# Bulk modulus, formation energy and transverse speed of sound of crystals that contain strontium

We start with a table of 19 crystals that contain strontium. Its columns show the bulk modulus, formation energy and transverse speed of sound, each calculated with UPET at the PET-OMat-S+D3(BJ) level.

```
crystal,structure,bulk modulus (GPa),formation energy (eV/atom),transverse speed of sound (km/s)
SrGaGeH,P3m1,52.59,-0.5364,2.9
Sr4SeS3,Pm-3m,50.84,-2.2551,2.9
Sr4Se3S,Pm-3m,46.21,-2.1566,2.6
Sr2CaGa3Sn3H3,R3,45.51,-0.4871,2.5
Sr3NCl3,Pm-3m,45.26,-2.0039,3.0
SrCaH4,P4/nmm,40.41,-0.6017,3.5
SrCaH4,P4/mmm,40.01,-0.6023,3.6
Sr2Al3InS8,Pm,39.63,-1.4642,2.8
SrAlInS4,Ama2,38.34,-1.3655,2.5
Sr2AlIn3S8,Pm,37.85,-1.2609,2.3
SrH2,fluorite,36.06,-0.6035,3.1
Sr2P2CCl2,C2/m,33.33,-1.2757,1.6
Sr3SbCl3,Pm-3m,29.35,-2.1057,2.4
Cs5SrCaP3,I-4m2,21.13,-0.4761,1.7
Cs5Sr2Sb3,I4/mmm,15.91,-0.5895,1.4
Cs5Sr2BiSb2,I4mm,15.51,-0.5597,1.4
CsSrI2Cl,Pm,15.44,-2.1418,1.2
Cs5Sr2Bi2Sb,I4mm,14.76,-0.5456,1.3
Cs5Sr2Bi3,I4/mmm,13.61,-0.5169,1.3
```

The highest bulk modulus in this table is that of SrGaGeH, 52.59 GPa, while the lowest is that of Cs5Sr2Bi3, 13.61 GPa. There is a tendency here: the higher the bulk modulus, the higher the transverse speed of sound. It does not hold for every pair.

Compare Sr2CaGa3Sn3H3 with SrH2. Although Sr2CaGa3Sn3H3 has the higher bulk modulus of the two (45.51 GPa and 36.06 GPa), its transverse speed of sound of 2.5 km/s is lower than the 3.1 km/s of SrH2. We see this again for SrGaGeH and SrCaH4 (P4/mmm). Here SrGaGeH has the higher bulk modulus, 52.59 GPa compared with 40.01 GPa for SrCaH4 (P4/mmm). Even so, its transverse speed of sound is lower, at 2.9 km/s as opposed to 3.6 km/s. Averaged over the 6 crystals that contain caesium, the bulk modulus is 16.06 GPa, compared with 41.18 GPa for the remaining crystals.